For 10 crystals of space group R-3m that contain nitrogen, the table gives the lattice parameter c, formation energy and volume per atom as we calculate them with PBE, using ABINIT.

```
crystal,c (Å),formation energy (eV/atom),volume per atom (Å³)
SiGe5N8,14.234,-0.1171,9.943
InAlN2,15.428,-0.3131,10.718
MgCN2,14.215,-0.6499,11.179
YInN2,16.183,-0.7181,13.858
ScInN2,15.760,-0.7689,12.273
ScGaN2,14.932,-0.9307,10.618
Ti5SiN8,14.369,-1.2036,10.595
Zr5SiN8,15.095,-1.2707,12.876
Hf5SiN8,15.038,-1.3605,12.572
ScAlN2,14.810,-1.5030,9.978
```

The lattice parameter c is largest for YInN2, at 16.183 Å, and smallest for MgCN2, at 14.215 Å. In most cases, a larger lattice parameter c goes with a larger volume per atom. ScAlN2 and MgCN2 go against this tendency: ScAlN2 has the larger lattice parameter c (14.810 Å against 14.215 Å), yet its volume per atom is smaller, 9.978 Å³ against 11.179 Å³. Likewise, InAlN2 shows the larger lattice parameter c (15.428 Å, compared with 15.038 Å for Hf5SiN8), while its volume per atom is smaller: 10.718 Å³ against 12.572 Å³ for Hf5SiN8. The series ScAlN2 14.810 Å, ScGaN2 14.932 Å, ScInN2 15.760 Å replaces one element by the next one down the group, and each step raises the lattice parameter c. The 3 crystals that contain indium have a mean lattice parameter c of 15.790 Å, the others one of 14.670 Å.